# Band gaps of crystals that contain barium

The table lists the band gaps of 21 crystals that contain barium, calculated with HSE06@PBE in GPAW. Atomic positions and cell parameters were taken from earlier relaxations with PBEsol. The mean atomic mass in the table is determined by the composition alone and is not an output of the calculations. Calculations of this kind do not establish whether all of these crystals can be synthesized. Some of them exist only as computed structures.

| crystal | band gap (eV) | mean atomic mass (u) |
|---|---|---|
| BaSrF4 (P4/nmm) | 8.844 | 50 |
| BaCaC2O6 (R-3m) | 6.108 | 30 |
| BaZnF4 (R-3m) | 5.945 | 46 |
| BaHfAl2O6 (Imm2) | 5.700 | 47 |
| BaGeO3 (P6_3/mmc) | 5.506 | 52 |
| Ba2SrTeO6 (R-3) | 5.205 | 59 |
| BaCaZr2O6 (Pm) | 5.056 | 46 |
| Ba2LaNbO6 (C2/m) | 5.039 | 60 |
| BaCaO4 (P2_1/c) | 5.031 | 40 |
| BaGe3SnO9 (P-6c2) | 4.799 | 44 |
| Ba2CaWO6 (Fm-3m) | 4.605 | 59 |
| CsRbBa2I6 (Pmn2_1) | 4.584 | 125 |
| Ba2LaTaO6 (Pmm2) | 4.522 | 69 |
| BaZrSeO2 (P4/mmm) | 3.063 | 68 |
| BaMgS2 (R-3m) | 2.840 | 56 |
| Ba2CdHgS4 (Pmn2_1) | 2.396 | 89 |
| Ba2NbAlO6 (P4/mmm) | 2.370 | 49 |
| BaSrPdO3 (Imm2) | 2.123 | 63 |
| Ba2CdHgSe4 (Pmn2_1) | 1.781 | 113 |
| BaPTe3 (P2_1/c) | 1.607 | 110 |
| Ba4Mg2P3Cl3 (C2/m) | 0.745 | 66 |

- The largest band gap in the table is found for BaSrF4, with 8.844 eV. The smallest band gap is that of Ba4Mg2P3Cl3, with 0.745 eV.
- With some exceptions, the crystals with a larger band gap are those with a lower mean atomic mass.
- BaSrF4 and BaCaO4 do not follow this trend. BaSrF4 has the larger band gap (8.844 eV against 5.031 eV), but its mean atomic mass is higher (50 u against 40 u).
- For Ba2CdHgS4 and Ba2NbAlO6, the band gap differs only slightly (2.396 eV against 2.370 eV), whereas the mean atomic mass differs considerably (89 u against 49 u).